### Table of density, elastic constant C44, formation energy and volume per atom for crystals that contain cadmium

This exercise uses 8 crystals that contain cadmium. Their density, elastic constant C44, formation energy and volume per atom come from calculations with SevenNet-l3i5+D3(BJ) in SevenNet 0.13.0.

| crystal | density (g/cm³) | C44 (GPa) | formation energy (eV/atom) | volume per atom (Å³) |
|---|---|---|---|---|
| MgCdSn2O6 (R3) | 6.34 | 47.64 | -1.845 | 12.31 |
| Zn3Cd2Te5 (R3m) | 5.71 | 12.52 | -0.367 | 30.80 |
| Zn2Cd5HgSe8 (P3m1) | 5.79 | 10.65 | -0.510 | 27.35 |
| Mg4Cd3Se3S4 (R3m) | 3.79 | 11.68 | -1.042 | 25.02 |
| Zn4Cd3Se3S4 (R3m) | 4.92 | 11.08 | -0.691 | 23.23 |
| KCdCClO3 (P-6m2) | 3.53 | 13.10 | -1.556 | 16.60 |
| KCdHCO3 (P-6m2) | 3.69 | 13.27 | -1.223 | 13.65 |
| AlInCdO4 (R3m) | 6.05 | 18.96 | -1.938 | 12.49 |

The formation energy ranges from -1.938 eV/atom for AlInCdO4 to -0.367 eV/atom for Zn3Cd2Te5. There is a trend. A larger volume per atom tends to go with a higher formation energy. The trend has exceptions. One is Mg4Cd3Se3S4. Its volume per atom is 25.02 Å³, above the 23.23 Å³ of Zn4Cd3Se3S4. But its formation energy, -1.042 eV/atom, is lower than the -0.691 eV/atom of Zn4Cd3Se3S4. 3 crystals in the table contain zinc. Their mean formation energy is -0.523 eV/atom. The other crystals have a mean formation energy of -1.521 eV/atom.